### Mean nearest-neighbour distance, density of states near the Fermi level, surface energy and work function computed for films that contain carbon

The table below lists the mean nearest-neighbour distance, density of states near the Fermi level, surface energy and work function of 6 films that contain carbon, all calculated with PBEsol in the unnamed code.

<table>
<tr><th>crystal</th><th>crystal structure</th><th>film</th><th>mean nearest-neighbour distance (Å)</th><th>DOS within 0.2 eV of the Fermi level (states/eV per atom)</th><th>surface energy (J/m²)</th><th>work function (eV)</th></tr>
<tr><td>ZrTa4C5(100)</td><td>C2/m</td><td>18.3 Å</td><td>2.1562</td><td>0.33</td><td>3.87</td><td>4.5</td></tr>
<tr><td>TaNbC2(11-20)</td><td>P-6m2</td><td>7.4 Å</td><td>2.0692</td><td>0.52</td><td>2.53</td><td>4.1</td></tr>
<tr><td>Ti4CO(110)</td><td>I4_1md</td><td>9.9 Å</td><td>2.0551</td><td>1.08</td><td>2.93</td><td>3.3</td></tr>
<tr><td>YMn2GeC(100)</td><td>Cmcm</td><td>3.7 Å</td><td>2.0306</td><td>0.90</td><td>2.16</td><td>4.0</td></tr>
<tr><td>TiCrCN(11-20)</td><td>R3m</td><td>8.9 Å</td><td>1.9138</td><td>0.56</td><td>2.58</td><td>3.9</td></tr>
<tr><td>Mg3RuC4(100)</td><td>Immm</td><td>6.8 Å</td><td>1.7958</td><td>0.40</td><td>1.30</td><td>3.6</td></tr>
</table>

The surface energy tends to follow the mean nearest-neighbour distance, being higher for most crystals whose mean nearest-neighbour distance is larger. TaNbC2(11-20) and Ti4CO(110) run against this tendency. Although the mean nearest-neighbour distance of TaNbC2(11-20) is larger, 2.0692 Å as against 2.0551 Å, its surface energy (2.53 J/m²) is lower than that of Ti4CO(110) (2.93 J/m²).